### Computed Young's modulus, volume per atom and elastic constant C33 for crystals of space group R-3m

Below are 13 crystals of space group R-3m with their Young's modulus, volume per atom and elastic constant C33, each calculated with rigid-ion Morse using LAMMPS 22 Jul 2025.

| crystal | Young's modulus (GPa) | volume per atom (Å³) | C33 (GPa) |
|---|---|---|---|
| Zr4GeO10 | 355.92 | 10.6 | 441.04 |
| Mg2ScAl3O8 | 208.28 | 10.1 | 373.80 |
| Zn2Ni3O5 | 287.63 | 9.1 | 351.59 |
| Mg3ZnSi2O8 | 255.46 | 9.6 | 337.48 |
| Mg3Zn2O5 | 263.83 | 9.3 | 326.46 |
| Mg5Zn2O7 | 260.28 | 9.4 | 321.22 |
| MgCoO2 | 243.92 | 9.5 | 304.70 |
| SrZn3O4 | 188.10 | 10.7 | 289.23 |
| Mg3ZnSn2O8 | 133.14 | 11.5 | 276.25 |
| Mn3Co2O5 | 204.33 | 10.4 | 255.95 |
| SrMgO2 | 118.22 | 13.0 | 211.08 |
| Ca4ZnO5 | 142.64 | 12.7 | 209.98 |
| SrCaO2 | 131.95 | 15.2 | 147.02 |

In this table, SrCaO2 has the largest volume per atom, at 15.2 Å³, and Zn2Ni3O5 the smallest, at 9.1 Å³. As a rule, the Young's modulus is lower where the volume per atom is larger, with some exceptions. Compare Zr4GeO10 and MgCoO2. The volume per atom is larger for Zr4GeO10 (10.6 Å³ against 9.5 Å³), but the Young's modulus of Zr4GeO10 is higher (355.92 GPa against 243.92 GPa), contrary to the trend. A similar volume per atom does not mean a similar Young's modulus. For Zr4GeO10 and SrZn3O4 the volume per atom is 10.6 Å³ and 10.7 Å³, but the Young's modulus is 355.92 GPa and 188.10 GPa. The mean volume per atom is 13.0 Å³ for the 3 crystals that contain strontium and 10.2 Å³ for all others.